Here are 11 crystals that contain oxygen together with their elastic constant C11, transverse speed of sound, longitudinal speed of sound and Poisson's ratio. These values are calculated, not measured: the method is PET-OMAD-S, and the program is UPET.

```
crystal            C11 (GPa)  transverse speed of sound (km/s)  longitudinal speed of sound (km/s)  Poisson's ratio
HfO2 (Pa-3)              418                             3.225                                 6.1            0.306
CdCO3 (R-3c)             186                             2.667                                 5.4            0.341
Rb3VO8 (I-42m)            75                             1.975                                 3.7            0.306
BaTiO3 (R3m)             253                             2.977                                 5.5            0.297
Mg3ZnSn2O8 (R-3m)        272                             3.880                                 7.0            0.281
BaO (rock salt)          133                             2.502                                 4.5            0.277
Zn3CdO4 (P3m1)           167                             2.266                                 5.3            0.389
Rb2IBrO6 (R3m)            45                             1.795                                 3.0            0.221
LiInO2 (I4_1/amd)        230                             3.343                                 5.9            0.260
NaLaO2 (R-3m)            322                             3.678                                 7.3            0.330
MgZnO2 (R3m)             207                             3.185                                 6.6            0.350
```

The highest elastic constant C11 in the table belongs to HfO2 (418 GPa). The lowest belongs to Rb2IBrO6 (45 GPa). In most rows, the elastic constant C11 is higher when the transverse speed of sound is higher. This is a tendency rather than a strict rule.

An exception appears with Mg3ZnSn2O8 and HfO2. Although Mg3ZnSn2O8 has the higher transverse speed of sound (3.880 km/s against 3.225 km/s), its elastic constant C11 of 272 GPa is lower than the 418 GPa of HfO2. Compare HfO2 and MgZnO2. Their transverse speed of sound is nearly the same (3.225 km/s and 3.185 km/s), but their elastic constant C11 differs clearly: 418 GPa against 207 GPa.